The following data cover 11 point defects in crystals that contain zinc. Their defect formation energy and maximum gap near the Fermi level were calculated with PBEsol, using GPAW 26.7.0.

```
crystal,crystal structure,defect,defect formation energy (eV),max. gap near the Fermi level (eV)
MgZnO2,Pmc2_1,"O vacancy (site 1 of 2), cell of 31 atoms",4.71,2.189
Mg4ZnCdO6,P-3m1,"Cd-on-Mg antisite (site 2 of 2), cell of 48 atoms",3.98,1.775
MgZnCd2S4,P3m1,"S vacancy (next to 1 Cd and 3 Mg), cell of 31 atoms",3.56,1.661
Zn2SeS,P-4m2,"Li interstitial, +2% biaxial strain in the (001) plane, cell of 33 atoms",0.60,1.447
ZnAl2O4,spinel,"H interstitial, cell of 29 atoms",2.79,1.334
ZnCd5Te6,P31m,"Te vacancy (site 1 of 3), cell of 35 atoms",2.58,1.080
ZnSe,I-4m2,"H interstitial, +1.2% biaxial strain in the (001) plane, cell of 33 atoms",2.09,1.001
ZnCdTe2,P-4m2,"Zn vacancy, cell of 31 atoms",2.29,0.944
Zn4Te2SeS,P-42m,"S-on-Se antisite, cell of 32 atoms",-0.16,0.890
Zn3Hg2Se3S2,R3m,"Hg vacancy (next to 3 S and 1 Se), cell of 29 atoms",2.03,0.436
ZnCo2S4,spinel,"S vacancy, cell of 27 atoms",2.51,0.251
```

The maximum gap near the Fermi level ranges from 0.251 eV for the S vacancy in ZnCo2S4 to 2.189 eV for the O vacancy in MgZnO2. On the whole, a higher defect formation energy goes with a larger maximum gap near the Fermi level. Compare the S vacancy in ZnCo2S4 with the Li interstitial in Zn2SeS: the defect formation energy is 2.51 eV for the S vacancy in ZnCo2S4 and 0.60 eV for the Li interstitial in Zn2SeS, so higher for the S vacancy in ZnCo2S4, whereas the maximum gap near the Fermi level of the S vacancy in ZnCo2S4, 0.251 eV, is smaller than that of the Li interstitial in Zn2SeS, 1.447 eV. The 3 crystals that contain magnesium have a mean maximum gap near the Fermi level of 1.875 eV, against 0.923 eV for the rest. Defect energies refer to neutral defects, with atoms exchanged with the pure elements.